### Calculated values: change in volume per atom and substitution energy of point defects in crystals that contain aluminium

Listed here are the change in volume per atom and substitution energy of 14 point defects in crystals that contain aluminium. Each value was computed with PBEsol in VASP.

| crystal | crystal structure | defect | change in volume (%) | substitution energy (eV) |
|---|---|---|---|---|
| TaAlOs2 | Heusler | Zn-doped, cell of 32 atoms | 0.0 | 1.50 |
| Sc2AlSi2 | P4/mbm | Tl-doped, cell of 30 atoms | 1.5 | 1.27 |
| Al2In4SbAs5 | Cm | Ge-doped, cell of 24 atoms | 0.9 | 1.25 |
| AlGa3SbAs3 | Amm2 | Hg-doped, cell of 32 atoms | 0.9 | 1.21 |
| AlBiO3 | R3c | Ti-doped, cell of 40 atoms | 1.5 | 0.77 |
| AlIr | CsCl type | Mn-doped, cell of 32 atoms | -0.9 | 0.76 |
| AlGa2In2As5 | R3m | Cd-doped, cell of 30 atoms | -0.7 | 0.67 |
| Al2In3Sb3As2 | R3m | Hg-doped, cell of 30 atoms | 0.4 | 0.55 |
| Al2O3 | R-3c | Lu-doped, cell of 40 atoms | 3.4 | 0.50 |
| TiAl3Cu | P3m1 | Zn-doped, cell of 30 atoms | 0.8 | 0.38 |
| AlSb | Pa-3 | Cd-doped, cell of 32 atoms | 0.4 | 0.24 |
| La2Al3In | Pmm2 | Hg-doped, cell of 24 atoms | 0.7 | -0.17 |
| AlRu | CsCl type | Ni-doped, cell of 32 atoms | -0.6 | -0.37 |
| Al3InC3 | P-6m2 | As-doped, cell of 28 atoms | 4.3 | -1.12 |

In this table, the change in volume per atom does not clearly track the substitution energy. Zn-doped TaAlOs2 has the highest substitution energy in the table, 1.50 eV. As-doped Al3InC3 has the lowest substitution energy, -1.12 eV. The energies are for neutral defects. The reference for exchanged atoms is the pure elements.